Here are 12 point defects in crystals that contain vanadium, each with its maximum shift of a host atom, defect formation energy and outward shift of the neighbours as calculated using SevenNet-l3i5 in SevenNet.

```
crystal    crystal structure                                              defect  max. shift of a host atom (Å)  defect formation energy (eV)  mean outward shift of neighbours (Å)
ZrV2             cubic Laves                  Zr-on-V antisite, cell of 24 atoms                           0.21                          0.56                                  0.19
VFe2Sn               Heusler                 Sn-on-Fe antisite, cell of 32 atoms                           0.19                          2.61                                  0.17
TaNbVN3                 P3m1  N vacancy (next to 3 Nb and 3 V), cell of 23 atoms                           0.15                          2.23                                  0.08
Ta2VC3                 P-3m1                         V vacancy, cell of 23 atoms                           0.07                          4.72                                  0.07
Ti3VSi2C2               P3m1          Ti vacancy (site 2 of 3), cell of 31 atoms                           0.15                          4.33                                  0.06
VAlFe2               Heusler                  V-on-Fe antisite, cell of 32 atoms                           0.08                          1.31                                  0.06
RbVBr3              P6_3/mmc                        Rb vacancy, cell of 29 atoms                           0.12                          2.00                                  0.04
VW2N3                    R32                         V vacancy, cell of 23 atoms                           0.10                          1.21                                  0.04
TiV3Al2C2               P3m1                 Al-on-Ti antisite, cell of 32 atoms                           0.03                          1.53                                  0.01
TaVC                    P3m1                         C vacancy, cell of 26 atoms                           0.03                          2.20                                  0.01
VCo2MoSi2              P-4m2                  Co-on-V antisite, cell of 24 atoms                           0.07                          1.19                                  0.01
V3Al                   Pm-3n                        Al vacancy, cell of 31 atoms                           0.10                          2.21                                 -0.08
```

The maximum shift of a host atom and the outward shift of the neighbours move together for most of these crystals, a larger maximum shift of a host atom generally coming with a larger outward shift of the neighbours. The trend is not without exceptions. The maximum shift of a host atom of the Rb vacancy in RbVBr3 is larger than that of the V vacancy in Ta2VC3, 0.12 Å compared with 0.07 Å, but the outward shift of the neighbours of the Rb vacancy in RbVBr3 is smaller: 0.04 Å against 0.07 Å. A mean maximum shift of a host atom of 0.07 Å for the 4 crystals that contain carbon compares with 0.13 Å for all the others.

The defects here are neutral, and their energies refer to atoms exchanged with the pure elements.